**A table of density of states near the Fermi level and distance to the site's neighbours for point defects in crystals that contain zirconium**

Listed in the table are the density of states near the Fermi level and distance to the site's neighbours of 10 point defects in crystals that contain zirconium, computed with r2SCAN using the unnamed code.

| crystal | crystal structure | defect | DOS within 0.4 eV of the Fermi level (states/eV per atom) | mean distance to neighbours (Å) |
|---|---|---|---|---|
| ZrTi2C3 | P-3m1 | P-doped, cell of 24 atoms | 0.2 | 2.3936 |
| Zr3CN | R3c | F-doped, cell of 30 atoms | 0.5 | 2.4005 |
| ZrHf2TiN4 | C2/m | S-doped, cell of 32 atoms | 0.4 | 2.4486 |
| ZrCo6Ge6 | P6/mmm | Bi-doped, cell of 39 atoms | 0.6 | 2.5497 |
| ZrTi3Si8 | Amm2 | As-doped, cell of 36 atoms | 0.3 | 2.6549 |
| ZrTi3Si4 | Pm | Mg-doped, cell of 32 atoms | 0.4 | 2.6930 |
| ZrHf4Ti2IrSi8 | Pm | 12.5% Na | 0.4 | 2.7386 |
| Zr2Ni | I4/mcm | 25% Ag | 1.1 | 2.8255 |
| ZrReSi | P-62m | Hf-doped, cell of 27 atoms | 0.2 | 2.8616 |
| ZrAl2Ga | I4/mmm | Sn-doped, cell of 36 atoms | 0.3 | 2.9768 |

If you compare the distance to the site's neighbours with the density of states near the Fermi level crystal by crystal, no clear trend appears. The distance to the site's neighbours ranges from 2.3936 Å for P-doped ZrTi2C3 up to 2.9768 Å for Sn-doped ZrAl2Ga.